Crystals that contain tantalum: longitudinal speed of sound, Young's modulus and transverse speed of sound

For 9 crystals that contain tantalum, we calculated the longitudinal speed of sound, Young's modulus and transverse speed of sound with SevenNet-0, using SevenNet. The results are collected in the table below.

\begin{tabular}{lrrrr}
\hline
crystal & structure & longitudinal speed of sound (km/s) & Young's modulus (GPa) & transverse speed of sound (km/s) \\
\hline
TaV2MoO8 & Cm & 5.7 & 89.5 & 2.48 \\
TiTaMo & I4mm & 4.7 & 90.0 & 1.72 \\
TaNbCo4 & Pmma & 5.0 & 151.8 & 2.23 \\
La3Y3TaNbO14 & P1 & 5.6 & 161.5 & 3.24 \\
Ta3AsP2 & Imm2 & 4.8 & 164.9 & 2.33 \\
YTaO4 & P2\_1 & 5.8 & 190.5 & 3.12 \\
CaTa2SnO7 & Imma & 6.0 & 202.9 & 3.38 \\
TaNb5C3N3 & P31m & 6.8 & 262.4 & 3.30 \\
Ta2NbN3 & Amm2 & 6.5 & 395.9 & 3.49 \\
\hline
\end{tabular}

At the top of the range in transverse speed of sound sits Ta2NbN3 with 3.49 km/s, and at the bottom TiTaMo with 1.72 km/s. As a rule, the transverse speed of sound tends to be higher where the longitudinal speed of sound is higher. Compare TaV2MoO8 and La3Y3TaNbO14: TaV2MoO8 has a higher longitudinal speed of sound, 5.7 km/s against 5.6 km/s, and still its transverse speed of sound of 2.48 km/s is lower than the 3.24 km/s of La3Y3TaNbO14.